**Table of mean nearest-neighbour distance and band gap for sheets that contain selenium**

The table covers 12 sheets that contain selenium. Their mean nearest-neighbour distance and band gap were obtained from calculations with PBE+D3(BJ) in GPAW.

| crystal | form | mean nearest-neighbour distance (Å) | band gap (eV) |
|---|---|---|---|
| W2Mo2SeS7 | single layer | 2.4143 | 1.716 |
| GaSe | turned 180°, Se over a hollow | 2.4684 | 1.467 |
| GeSeS | 3 layers | 2.4783 | 0.000 |
| MoSnSe3S | single layer | 2.5304 | 0.000 |
| TaSe2 | 3 layers | 2.5941 | 0.000 |
| MoTeSe | turned 180°, Te over Se | 2.5951 | 0.766 |
| ZrSeS | turned 180°, Se over Zr | 2.5981 | 0.546 |
| HfSnSe2S2 | single layer | 2.6119 | 0.000 |
| ZrHfSnSe6 | single layer | 2.6569 | 0.420 |
| ZrTeSe | 5 layers | 2.7467 | 0.000 |
| BiAsTe2Se | single layer | 2.9059 | 0.755 |
| Sb2Te2Se | parallel, Se over Sb | 2.9425 | 0.398 |

MoTeSe and HfSnSe2S2 are close in mean nearest-neighbour distance, at 2.5951 Å and 2.6119 Å, yet their band gap differs markedly, 0.766 eV for MoTeSe and 0.000 eV for HfSnSe2S2. The band gap does not follow the mean nearest-neighbour distance in any clear way.